For 15 crystals that contain antimony I computed the minimum direct gaps with HSE06 in the unnamed plane-wave code. The table gives the results. All structures come from an earlier relaxation with PBEsol. The mean atomic mass is not a calculated result but follows from the formula.

```
crystal       structure  mean atomic mass (u)  minimum direct gap (eV)
Ba2Ag2SbP         P-6m2                 107.2                    0.590
AlGa5Sb6           P3m1                  92.2                    0.929
Ga3Sb2As          I-4m2                  87.9                    0.699
GaInSbP             R3m                  84.3                    0.718
Al2In4Sb3P3          Cm                  81.0                    0.820
AlGa3Sb2As2          Cm                  78.7                    1.000
Ga5SbAs3P           R3m                  72.6                    0.396
Al4Sb3As          P-43m                  68.5                    1.575
Al2Ga2SbAs3        Amm2                  67.5                    1.114
Al5Ga2Sb2As5        R3m                  63.7                    1.162
Al2SbP              R3m                  51.7                    1.119
Al2Ga4SbP5           Pm                  50.8                    1.359
Na3Sb          P6_3/mmc                  47.7                    1.055
NbSbO4             Cmmm                  46.4                    1.222
B4SbAsP2             Cm                  37.7                    1.712
```

The minimum direct gap ranges from 0.396 eV for Ga5SbAs3P to 1.712 eV for B4SbAsP2. Crystals with a larger minimum direct gap mostly have a lower mean atomic mass. This does not hold for AlGa5Sb6 and Ga5SbAs3P. With 0.929 eV against 0.396 eV, AlGa5Sb6 has the larger minimum direct gap, yet its mean atomic mass is higher: 92.2 u against 72.6 u. Al4Sb3As likewise does not follow the tendency when compared with Na3Sb. Its minimum direct gap is larger (1.575 eV versus 1.055 eV), but its mean atomic mass is higher (68.5 u versus 47.7 u).